### Refractive index, lattice parameter a and static permittivity of crystals with the rock-salt structure

6 crystals with the rock-salt structure, refractive index, lattice parameter a and static permittivity. All values calculated with r2SCAN+D4 in the unnamed plane-wave code.

```
crystal  long-wavelength refractive index  a (Å)  static relative permittivity
KCl                                  1.50   6.27                          4.64
RbCl                                 1.50   6.59                          4.73
CsCl                                 1.53   6.98                          5.28
AgCl                                 2.14   5.51                         10.32
CaO                                  1.88   4.78                         13.83
SrO                                  1.88   5.15                         16.72
```

As a tendency, lattice parameter a is smaller in crystals whose static permittivity is higher. Compare CsCl and KCl: static permittivity 5.28 against 4.64, lattice parameter a 6.98 Å against 6.27 Å. Here the higher static permittivity comes with a lattice parameter a that is larger.